**Table of distance to the site's neighbours, change in volume per atom and substitution energy for bismuth-doped crystals**

The table lists distance to the site's neighbours, change in volume per atom and substitution energy for 20 bismuth-doped crystals. All values were calculated with MACE-MPA-0+D3(BJ) in MACE.

```
crystal       crystal structure                      defect  mean distance to neighbours (Å)  change in volume (%)  substitution energy (eV)
Si3N4                      P31c  Bi-doped, cell of 28 atoms                           2.1262                   5.4                       7.2
TiO2                       Pbcn  Bi-doped, cell of 24 atoms                           2.2144                   5.2                       6.3
WSeS                      P-6m2  Bi-doped, cell of 24 atoms                           2.6923                   4.4                       4.8
WMoSe4                     C2/m  Bi-doped, cell of 24 atoms                           2.7801                   3.0                       4.3
Hf2Se3S                    P3m1  Bi-doped, cell of 24 atoms                           2.8279                   4.1                       4.1
Si3Ge3N8                     R3  Bi-doped, cell of 28 atoms                           2.1818                   4.9                       3.4
Al2AsP                      R3m  Bi-doped, cell of 52 atoms                           2.6797                   1.0                       1.8
InSe                   P6_3/mmc  Bi-doped, cell of 32 atoms                           2.8698                   0.8                       1.7
ZnTe                   wurtzite  Bi-doped, cell of 36 atoms                           2.6702                   0.2                       1.6
Ga4Te3S                    P3m1  Bi-doped, cell of 32 atoms                           2.7085                   1.9                       1.4
Y2CdS4                   spinel  Bi-doped, cell of 28 atoms                           2.6820                   1.3                       1.3
Ti2Sn2SeS7                 P3m1  Bi-doped, cell of 36 atoms                           2.7259                   0.9                       1.3
Sb2As2Te3Se3                R3m  Bi-doped, cell of 30 atoms                           3.0108                  −0.7                       1.1
SnS2                  CdI2 type  Bi-doped, cell of 27 atoms                           2.7449                   1.9                       1.1
Sb2S3                      C2/m  Bi-doped, cell of 30 atoms                           3.0088                   0.8                       0.9
WMo3Te2Se6                 P3m1  Bi-doped, cell of 36 atoms                           2.8858                  −0.1                       0.9
Cd2SeSO8                     Pm  Bi-doped, cell of 24 atoms                           2.3686                   1.7                       0.3
Ca3SnO                    Pm-3m  Bi-doped, cell of 40 atoms                           3.4597                   0.2                       0.0
Sb2Te2S                      P1  Bi-doped, cell of 30 atoms                           2.7942                   0.8                      −0.2
Sb2TeSe2                    R3m  Bi-doped, cell of 35 atoms                           2.9517                   0.8                      −0.4
```

- The change in volume per atom is largest for Bi-doped Si3N4 (5.4 %). It is smallest for Bi-doped Sb2As2Te3Se3 (−0.7 %).
- The table shows a tendency. As the substitution energy grows, the change in volume per atom mostly grows as well.
- One exception is Bi-doped ZnTe. Its substitution energy of 1.6 eV exceeds the 0.3 eV of Bi-doped Cd2SeSO8. Its change in volume per atom, 0.2 %, is nevertheless smaller than the 1.7 % of Bi-doped Cd2SeSO8.
- Bi-doped InSe and Bi-doped SnS2 form another exception. Bi-doped InSe has the higher substitution energy of the two, at 1.7 eV against 1.1 eV. Its change in volume per atom, however, is smaller than that of Bi-doped SnS2, at 0.8 % against 1.9 %.
- The 6 crystals that contain tellurium have a mean change in volume per atom of 0.5 %. For the others the mean is 2.5 %.

Defect energies are given for neutral defects. The reference for exchanged atoms is the pure elements.